Summary of defect formation energy, maximum gap near the Fermi level, maximum shift of a host atom and outward shift of the neighbours in point defects in crystals that contain aluminium

Below are defect formation energy, maximum gap near the Fermi level, maximum shift of a host atom and outward shift of the neighbours of 8 point defects in crystals that contain aluminium, all computed with PBE using CP2K 2026.2.

| crystal | crystal structure | defect | defect formation energy (eV) | max. gap near the Fermi level (eV) | max. shift of a host atom (Å) | mean outward shift of neighbours (Å) |
|---|---|---|---|---|---|---|
| Al3GaSb2P2 | P-4m2 | Al-on-Ga antisite, cell of 32 atoms | -0.062 | 0.872 | 0.004 | 0.000 |
| AlGaIn2N4 | Cm | In-on-Ga antisite (site 1 of 2), cell of 32 atoms | 0.933 | 0.507 | 0.161 | 0.152 |
| Al4AsP3 | P-43m | As-on-Al antisite, cell of 32 atoms | 2.592 | 0.592 | 0.164 | 0.140 |
| ScAlGa2N4 | P-42m | Al-on-Ga antisite, cell of 32 atoms | -1.783 | 2.457 | 0.066 | -0.065 |
| ScAlSb2 | R3m | Al-on-Sb antisite (next to 3 Al and 1 Sc), cell of 28 atoms | 2.434 | 0.408 | 0.518 | -0.142 |
| AlGaInP3 | P3m1 | Ga-on-Al antisite, cell of 24 atoms | 0.442 | 0.886 | 0.013 | 0.012 |
| ScAl2InN4 | P2/m | Sc-on-Al antisite (site 1 of 2), cell of 32 atoms | -1.322 | 1.724 | 0.091 | 0.084 |
| AlInAsP | Pm | Al vacancy (site 2 of 3), cell of 23 atoms | 3.967 | 0.376 | 0.520 | -0.268 |

The Al vacancy in AlInAsP shows the largest maximum shift of a host atom here (0.520 Å), while the Al-on-Ga antisite in Al3GaSb2P2 shows the smallest (0.004 Å). Where the maximum shift of a host atom is larger, the defect formation energy is usually higher too. This does not hold for the Al-on-Ga antisite in ScAlGa2N4 and the Al-on-Ga antisite in Al3GaSb2P2. Although the Al-on-Ga antisite in ScAlGa2N4 has the larger maximum shift of a host atom (0.066 Å against 0.004 Å), its defect formation energy of -1.783 eV is lower than the -0.062 eV of the Al-on-Ga antisite in Al3GaSb2P2. Crystals that contain gallium (4 in all) average 0.061 Å in maximum shift of a host atom, against 0.323 Å for the remaining ones. All defects are neutral. Their energies refer to atoms exchanged with the pure elements.